We calculated the Debye temperature and bulk modulus of 8 crystals of space group P4/mmm with PBE, using VASP, and collected the results in the table.

| crystal | elastic Debye temperature (K) | bulk modulus (GPa) |
|---|---|---|
| TaVC2 | 689.35 | 306 |
| TiNbH4 | 552.77 | 159 |
| TiAlCo2 | 536.72 | 172 |
| MnFeNi2 | 434.52 | 155 |
| AlGeAsSe | 367.69 | 70 |
| YAlIn2 | 261.75 | 59 |
| Pd2SiGe | 218.63 | 138 |
| AuPd | 213.66 | 155 |

TaVC2 has the highest bulk modulus, 306 GPa, and YAlIn2 the lowest, 59 GPa. In most cases a crystal with a higher Debye temperature than another also has a higher bulk modulus. An exception is AlGeAsSe: its Debye temperature is higher than that of AuPd (367.69 K against 213.66 K), yet its bulk modulus is lower (70 GPa against 155 GPa).